Collected below are 8 crystals with the hcp structure and their density of states near the Fermi level, Fermi velocity and lattice parameter a, each value the result of an LDA calculation in GPAW.

<table>
<tr><th>crystal</th><th>DOS within 0.2 eV of the Fermi level (states/eV per atom)</th><th>mean Fermi velocity (×10⁵ m/s)</th><th>a (Å)</th></tr>
<tr><td>Zn</td><td>0.175</td><td>14.7</td><td>2.5718</td></tr>
<tr><td>Tl</td><td>0.409</td><td>11.9</td><td>3.4102</td></tr>
<tr><td>In</td><td>0.458</td><td>13.9</td><td>3.2591</td></tr>
<tr><td>Li</td><td>0.488</td><td>7.5</td><td>3.0012</td></tr>
<tr><td>Sn</td><td>0.500</td><td>12.6</td><td>3.3404</td></tr>
<tr><td>Ca</td><td>1.202</td><td>2.9</td><td>3.7686</td></tr>
<tr><td>Mo</td><td>1.320</td><td>5.2</td><td>2.7146</td></tr>
<tr><td>Ni</td><td>1.935</td><td>2.0</td><td>2.4193</td></tr>
</table>

As for lattice parameter a and density of states near the Fermi level, the table gives no sign that one tracks the other. Ca tops the list for lattice parameter a with 3.7686 Å, while Ni comes last with 2.4193 Å.